## Density of states near the Fermi level and work function of films with (0001) faces

The table lists the density of states near the Fermi level and work function of 14 films with (0001) faces, calculated with LDA in Quantum ESPRESSO. Relaxation of the crystal structures was done first, with PBEsol.

| crystal | crystal structure | film | DOS within 0.2 eV of the Fermi level (states/eV per atom) | work function (eV) |
|---|---|---|---|---|
| Cu(0001) | – | 10 Å, Cu at the surface | 0.4 | 5.2 |
| Mg(0001) | R-3m | 20.8 Å | 0.4 | 3.8 |
| BaPb3(0001) | – | 14 Å, Pb at the surface | 0.5 | 3.4 |
| Ba5Pb9Sb6(0001) | – | 14 Å, Sb at the surface | 0.6 | 3.7 |
| TaVSi4(0001) | – | 8 Å, Ta at the surface | 0.7 | 4.1 |
| NbSi2(0001) | P6_222 | 10.9 Å | 0.8 | 4.3 |
| NbVSi4(0001) | – | 8 Å, Nb at the surface | 0.8 | 3.9 |
| PtRu2(0001) | – | 13 Å, Pt at the surface | 0.9 | 5.8 |
| Ru(0001) | – | 13 Å, Ru at the surface | 1.0 | 5.4 |
| Co2Ni(0001) | CdI2 type | 18.0 Å | 1.1 | 5.5 |
| CoNi2(0001) | – | 12 Å, Ni at the surface | 1.3 | 5.3 |
| RhIr(0001) | – | 9 Å, Ir at the surface | 1.5 | 5.9 |
| HfTi3(0001) | – | 9 Å, Hf at the surface | 1.6 | 4.6 |
| Rh(0001) | – | 9 Å, Rh at the surface | 2.0 | 5.6 |

A near match in work function (5.5 eV for Co2Ni(0001), 5.6 eV for Rh(0001)) comes with a clear gap in density of states near the Fermi level (1.1 states/eV per atom against 2.0 states/eV per atom). Crystals with a larger work function tend to have a higher density of states near the Fermi level, though not in every case. PtRu2(0001) runs against this: its work function is larger than that of HfTi3(0001) (5.8 eV against 4.6 eV), yet its density of states near the Fermi level is lower (0.9 states/eV per atom against 1.6 states/eV per atom).